**Formation energy, mean nearest-neighbour distance and density for crystals that contain nitrogen**

Listed below are 11 crystals that contain nitrogen with their formation energy, mean nearest-neighbour distance and density, all calculated with PET-OMat-S in UPET.

| crystal | formation energy (eV/atom) | mean nearest-neighbour distance (Å) | density (g/cm³) |
|---|---|---|---|
| Al3Ga2In3P7N (Cm) | -0.349 | 2.3094 | 3.9 |
| YSc2AlN4 (P1) | -1.600 | 2.1221 | 4.6 |
| GaB2N3 (Imm2) | -0.792 | 1.6289 | 4.9 |
| Y2ScAl2GaN6 (C2) | -1.160 | 2.1176 | 5.2 |
| Ga4In2As5N (Cm) | -0.161 | 2.3617 | 5.4 |
| ScAlInN3 (C2/c) | -0.861 | 2.1376 | 5.7 |
| Zr2CN (Pmmn) | -1.417 | 2.3098 | 6.9 |
| Hf3Ge3N8 (Pm) | -0.772 | 1.9164 | 7.0 |
| ZrRuN2 (P-6m2) | -0.218 | 2.2235 | 8.3 |
| TiWCN (P3) | -0.556 | 2.0430 | 9.8 |
| Ta2Nb2CN2 (I-4m2) | -0.833 | 2.1919 | 11.4 |

At -0.161 eV/atom, the formation energy of Ga4In2As5N is the highest listed. YSc2AlN4 sits at the other end with -1.600 eV/atom. In this set, knowing the mean nearest-neighbour distance of a crystal says little about its formation energy. The 3 crystals that contain scandium have a mean formation energy of -1.207 eV/atom, the others one of -0.637 eV/atom.